# Calculated formation energy, maximum atomic spin moment and volume per atom for crystals that contain cobalt

The table lists the formation energy, maximum atomic spin moment and volume per atom of 11 crystals that contain cobalt, all calculated with PBE+U in VASP 6.6.1. Whether all of these crystals can be made remains open, since calculations of this kind do not settle it. Some exist only on paper.

| crystal | structure | formation energy (eV/atom) | max. spin moment of an atom (μB) | volume per atom (Å³) |
|---|---|---|---|---|
| Ba2AlCoF9 | P2_1 | -3.71 | 2.78 | 14.7 |
| Mn3CoF8 | P-4 | -2.78 | 4.70 | 12.0 |
| GaTl2CoF7 | Imma | -2.48 | 2.81 | 16.0 |
| Cs2CoSiO4 | Cmc2_1 | -2.32 | 2.66 | 19.4 |
| CoNiMo2O8 | C2/m | -1.82 | 2.72 | 12.8 |
| VInCo2O6 | Cmcm | -1.72 | 2.71 | 14.1 |
| Cd2CoGe2O7 | P-42_1m | -1.71 | 2.69 | 14.5 |
| Cs2Co2Sb2O7 | C2/m | -1.66 | 2.93 | 21.5 |
| K4Co2NiO6 | C2/m | -1.48 | 1.82 | 17.3 |
| Li4CoAg2O4 | P4_2/nmc | -1.39 | 2.66 | 12.3 |
| LiCo3Pt4O12 | Im-3 | -1.09 | 2.43 | 10.8 |

The formation energy and the maximum atomic spin moment mostly move in opposite directions in this table. Cs2Co2Sb2O7 and Cs2CoSiO4 break the tendency. The formation energy is higher for Cs2Co2Sb2O7 (-1.66 eV/atom, against -2.32 eV/atom), while the maximum atomic spin moment is larger for Cs2Co2Sb2O7 (2.93 μB, against 2.66 μB). The maximum atomic spin moment is largest for Mn3CoF8 and smallest for K4Co2NiO6: 4.70 μB against 1.82 μB. Splitting the table, we find a mean maximum atomic spin moment of 3.43 μB among the 3 crystals that contain fluorine and 2.58 μB among the remaining ones.